## Table of surface energy and band gap for films that contain magnesium

Using CP2K and PBE, we obtained the surface energy and band gap of 18 films that contain magnesium, listed in the table that follows.

| crystal | crystal structure | film | surface energy (J/m²) | band gap (eV) |
|---|---|---|---|---|
| MgZnO2(100) | Pmmn | 7.6 Å | 1.795 | 0.4 |
| MgHfN2(110) | I-42d | 3.4 Å | 1.723 | 1.3 |
| MgGeO3(10-11) | R-3 | 8.2 Å | 1.563 | 2.0 |
| Mg3Ru2(001) | P4_132 | 5.2 Å | 1.418 | 0.0 |
| MgHf(11-20) | WC type | 7.6 Å | 1.297 | 0.0 |
| Sr2MgWO6(100) | I4/m | 11.3 Å | 1.287 | 2.1 |
| MgScGaO4(11-20) | R3m | 6.7 Å | 1.107 | 3.1 |
| MgF2(001) | rutile | 10.8 Å | 0.963 | 6.1 |
| Mg2ZnO3(100) | C2/m | 19.2 Å | 0.771 | 2.4 |
| Mg3Zn2O5(010) | Immm | 8.6 Å | 0.759 | 2.4 |
| Mg2ZnAg(110) | Heusler | 14.1 Å | 0.721 | 0.0 |
| Li2MgCd(110) | Heusler | 11.8 Å | 0.655 | 0.0 |
| Mg2As2O7(110) | C2/m | 5.2 Å | 0.622 | 3.0 |
| Li2MgGe2Sn(11-20) | R3m | 9.0 Å | 0.554 | 0.0 |
| Mg3ZnIn2(010) | P-62m | 19.9 Å | 0.522 | 0.0 |
| MgHf2IN3(110) | P4/mmm | 11.2 Å | 0.521 | 0.0 |
| MgIn3(111) | Cu3Au type | 10.7 Å | 0.316 | 0.0 |
| MgSiO3(100) | C2/m | 12.6 Å | 0.171 | 4.4 |

The band gap and the surface energy vary largely independently of each other across the table.